**Minimum direct gaps across crystals of two elements**

This brief covers 16 crystals of two elements. The minimum direct gaps in the table come from my r2SCAN calculations in GPAW. The geometries come from an earlier relaxation with r2SCAN+rVV10. The mean atomic mass is not a calculated result. It follows directly from the formula.

```
crystal    structure  mean atomic mass (u)  minimum direct gap (eV)
GeTe            Pnma                 100.1                    0.364
SnS             Cmcm                  75.4                    0.983
InF        rock salt                  66.9                    0.991
MoBr6          Im-3m                  82.2                    1.019
MoTe2       P6_3/mmc                 117.0                    1.074
SnO         wurtzite                  67.4                    1.480
MoCl6          Im-3m                  44.1                    1.636
GaN            P-6m2                  41.9                    2.292
CdI2       CdI2 type                 122.1                    3.117
MgC2          rutile                  16.1                    3.187
BS              R-3m                  21.4                    3.394
MoF6           Im-3m                  30.0                    4.687
B2O3            R-3c                  13.9                    5.799
CsF        rock salt                  76.0                    6.174
GeH4      P2_12_12_1                  15.3                    6.469
BN       zinc blende                  12.4                    9.568
```

On the whole, a higher mean atomic mass mostly comes with a smaller minimum direct gap here. CdI2 and InF do not fit the tendency. With 122.1 u against 66.9 u, CdI2 has the higher mean atomic mass, while its minimum direct gap of 3.117 eV is larger than the 0.991 eV of InF.

CsF compared with GaN is a further case. Its mean atomic mass is higher (76.0 u vs. 41.9 u), and its minimum direct gap is nevertheless larger (6.174 eV vs. 2.292 eV). The minimum direct gap is largest for BN and smallest for GeTe, at 9.568 eV and 0.364 eV respectively. The mean atomic mass hardly differs between SnS (75.4 u) and CsF (76.0 u), while the minimum direct gap does, at 0.983 eV against 6.174 eV. The 3 crystals that contain boron have a mean minimum direct gap of 6.254 eV. The others average 2.575 eV.